### Crystals of space group Pm, calculated minimum direct gaps

We ran LDA calculations in GPAW 26.7.0 for 9 crystals of space group Pm. The table shows the resulting minimum direct gaps. The geometries come from an earlier relaxation with PBE+D3(BJ). Note on the mass column: these values come from the formulas, not from the calculations.

```
crystal       mean atomic mass (u)  minimum direct gap (eV)
BiSb3Te4Se2                  124.3                      0.2
ScVAs2Cl2                     52.8                      0.4
Bi2Sb2TeSe4S                 113.7                      0.4
ZrHfSn2S8                     63.6                      1.0
NbAlBr2N2                     51.3                      1.9
MgCdSn2O4                     54.8                      1.1
HfPtSe2S2                     99.3                      0.6
ZrPtSe2S2                     84.7                      0.6
CrTeO6                        34.4                      1.1
```

NbAlBr2N2 has the largest minimum direct gap here (1.9 eV). BiSb3Te4Se2 has the smallest (0.2 eV). Crystals with a larger minimum direct gap mostly have a lower mean atomic mass.

ZrHfSn2S8 breaks the pattern when set beside ScVAs2Cl2. Its minimum direct gap is larger (1.0 eV against 0.4 eV). Its mean atomic mass, however, is higher (63.6 u against 52.8 u). 4 crystals in the table contain selenium. Their mean minimum direct gap is 0.5 eV, compared with 1.1 eV for the remaining ones.